# Table of crystals of three elements with elastic constant C12, formation energy, elastic constant C13 and elastic constant C33

The table lists elastic constant C12, formation energy, elastic constant C13 and elastic constant C33 for 7 crystals of three elements. I calculated all values with PBEsol in VASP 6.6.1.

```
crystal  structure  C12 (GPa)  formation energy (eV/atom)  C13 (GPa)  C33 (GPa)
KLiS      P6_3/mmc         18                     -1.1986       15.3      40.05
CsGaF4       I-4m2          9                     -2.6854       12.2      22.63
Cd3Se2S      P-3m1         54                     -0.4823       56.8     112.35
Sr2CaO3      P-3m1         58                     -2.8876       59.7     183.01
MgCN2         R-3m         46                     -0.6984       61.5     387.11
K5AgTe3      P-62m         19                     -0.7567        0.1      19.38
CaHgO2        R-3m         39                     -1.8135       57.0     256.20
```

The elastic constant C12 and the formation energy show no clear connection here. The formation energy is highest for Cd3Se2S, with -0.4823 eV/atom, and lowest for Sr2CaO3, with -2.8876 eV/atom.